## Crystals of three elements: maximum atomic spin moment and degree of spin polarisation near the Fermi level

For 15 crystals of three elements, maximum atomic spin moment and degree of spin polarisation near the Fermi level were calculated with HSE06, using the unnamed plane-wave code. The table gives the results. Structures come from an earlier relaxation with PBEsol.

| crystal | max. spin moment of an atom (μB) | degree of spin polarisation (%) |
|---|---|---|
| Co3Ni4Pd (P2/m) | 2.18 | 8 |
| Mn3ZnGe2 (P6/mmm) | 3.13 | 10 |
| Mn3Ge2Pb (P6/mmm) | 3.33 | 13 |
| MnInPd2 (Heusler) | 4.47 | 13 |
| Mn2SiGe (P2_1) | 2.79 | 14 |
| AlCo3Ni4 (P2/m) | 2.03 | 16 |
| NbNiGe2 (P4/nmm) | 0.57 | 18 |
| MnRuGe (P6_3/mmc) | 3.93 | 27 |
| VW3N4 (P3m1) | 1.09 | 36 |
| LaMnGe (P4/nmm) | 3.98 | 50 |
| MnAlCo2 (Heusler) | 3.46 | 57 |
| Ti2Ta3N5 (P-6m2) | 0.61 | 72 |
| Co2ReSi (Heusler) | 1.76 | 80 |
| Gd2BiN (P4/nmm) | 6.99 | 83 |
| Mn2ZnO6 (P-31m) | 2.62 | 100 |

Here the maximum atomic spin moment varies without a clear connection to the degree of spin polarisation near the Fermi level.